Calculated densities of states near the Fermi level for 8 crystals that contain tellurium (RPBE, GPAW 26.7.0). The crystal structures used here come from relaxations done with PBE+D3(BJ). The column of mean atomic mass was worked out from the formulae, not calculated.

```
crystal	mean atomic mass (u)	DOS within 0.2 eV of the Fermi level (states/eV per atom)
HfPtTe2S2 (Pm)	115	0.2
HfTeSe (P-3m1)	128	0.3
HfTe2 (CdI2 type)	145	0.3
TiTeSe (P-3m1)	85	0.4
ZrSnTe4 (P2/m)	120	0.4
TaPtTe4 (P2/m)	148	0.6
Re2TeS3 (P3m1)	99	0.7
ReTeSe (P-3m1)	131	0.8
```

ReTeSe has the highest density of states near the Fermi level, at 0.8 states/eV per atom. HfPtTe2S2 has the lowest, at 0.2 states/eV per atom. Plotted against the density of states near the Fermi level, the mean atomic mass would show no clear pattern for these entries. Mean density of states near the Fermi level: 0.3 states/eV per atom for the 3 crystals that contain hafnium, 0.6 states/eV per atom for the rest.